For 14 crystals that contain magnesium I calculated the elastic constant C12, Young's modulus and elastic constant C33 with PBE, using VASP 6.6.1. The results are in the table. Whether every crystal here can actually be made is not something these calculations show. Some are only known on paper.

\begin{tabular}{lrrrr}
\hline
crystal & structure & C12 (GPa) & Young's modulus (GPa) & C33 (GPa) \\
\hline
MgHgTeSe & P3m1 & 32.24 & 35.88 & 59.99 \\
Y2MgTe4 & P-6m2 & 34.35 & 13.55 & 72.04 \\
MgZn2CdTe4 & P3m1 & 28.14 & 41.43 & 74.30 \\
MgPb2Se3 & P-3m1 & 33.83 & 66.92 & 82.29 \\
Mg4CdS5 & R3m & 42.22 & 51.79 & 93.83 \\
Mg2ZnCdS4 & P3m1 & 46.07 & 54.79 & 97.07 \\
MgZnSeS & R3m & 41.43 & 59.24 & 97.66 \\
MgCd3O4 & P3m1 & 76.25 & 62.14 & 145.61 \\
CaLi2MgP2O8 & P-3 & 72.49 & 119.26 & 151.80 \\
MgZn5O6 & P31m & 105.03 & 112.67 & 190.80 \\
Mg5Zn2O7 & I4/mmm & 56.83 & 247.77 & 259.27 \\
Mg4ZnO5 & I4/m & 86.19 & 257.18 & 261.65 \\
MgGeN2 & R3m & 86.30 & 175.12 & 288.63 \\
Mg2ZrTiO6 & P4/mmm & 154.78 & 193.84 & 318.62 \\
\hline
\end{tabular}

- Of all entries, Mg4ZnO5 comes out with the highest Young's modulus (257.18 GPa). The lowest Young's modulus is that of Y2MgTe4, at 13.55 GPa.
- On the whole, the elastic constant C33 is higher where the Young's modulus is higher.
- I note MgPb2Se3 against Mg2ZnCdS4 as an exception: the Young's modulus is 66.92 GPa vs. 54.79 GPa, so the Young's modulus of MgPb2Se3 is higher, while its elastic constant C33, 82.29 GPa, is lower than the 97.07 GPa I get for Mg2ZnCdS4.